The table below lists the defect formation energy and outward shift of the neighbours of 13 zinc vacancies, all calculated with PET-OMat-S+D3(BJ) in UPET 0.3.1.

```
crystal     crystal structure                                               defect  defect formation energy (eV)  mean outward shift of neighbours (Å)
Zn5SeS4                   I-4  Zn vacancy (next to 3 S and 1 Se), cell of 29 atoms                         3.865                                 −0.13
Zn6TeSeS4                P3m1           Zn vacancy (site 3 of 6), cell of 35 atoms                         2.725                                 −0.09
ZnSiN2                    R3m                         Zn vacancy, cell of 27 atoms                         3.604                                 −0.05
ZnAl2O4                spinel                         Zn vacancy, cell of 27 atoms                         6.484                                  0.08
Zn5CdS6                  P3m1           Zn vacancy (site 1 of 5), cell of 35 atoms                         3.943                                 −0.08
MgZn2CdS4                P3m1           Zn vacancy (site 1 of 2), cell of 31 atoms                         4.032                                 −0.01
ZnCO3                    R-3c                         Zn vacancy, cell of 39 atoms                         5.406                                  0.13
MgZn5Se3S3               P3m1           Zn vacancy (site 4 of 5), cell of 35 atoms                         3.138                                 −0.16
Zn3CdS4                  P3m1           Zn vacancy (site 2 of 3), cell of 31 atoms                         3.814                                 −0.08
MgZnCl4                  P2/m                         Zn vacancy, cell of 23 atoms                         5.309                                  0.06
MgZn3O4                 P-43m                         Zn vacancy, cell of 31 atoms                         5.763                                  0.19
MgZnO2                   P3m1                         Zn vacancy, cell of 35 atoms                         5.823                                  0.18
Mg3ZnO4                  C2/m                         Zn vacancy, cell of 31 atoms                         5.326                                  0.10
```

The defect formation energy ranges from 2.725 eV for the Zn vacancy in Zn6TeSeS4 up to 6.484 eV for the Zn vacancy in ZnAl2O4. Looking down the columns, crystals with a higher defect formation energy usually also show a larger outward shift of the neighbours. Compare the Zn vacancy in Zn5SeS4 with the Zn vacancy in ZnSiN2. Although the Zn vacancy in Zn5SeS4 has the higher defect formation energy, 3.865 eV against 3.604 eV, its outward shift of the neighbours of −0.13 Å is smaller than that of the Zn vacancy in ZnSiN2, −0.05 Å. The Zn vacancy in ZnAl2O4 and the Zn vacancy in ZnCO3 are also an exception. The defect formation energy of the Zn vacancy in ZnAl2O4 (6.484 eV) is higher than that of the Zn vacancy in ZnCO3 (5.406 eV), and still the outward shift of the neighbours of the Zn vacancy in ZnAl2O4 (0.08 Å) is smaller than the 0.13 Å of the Zn vacancy in ZnCO3. Splitting the table helps here: 5 crystals contain oxygen, with a mean defect formation energy of 5.760 eV, while the others average 3.804 eV.

The defects are neutral, and their energies are for atoms exchanged with the pure elements.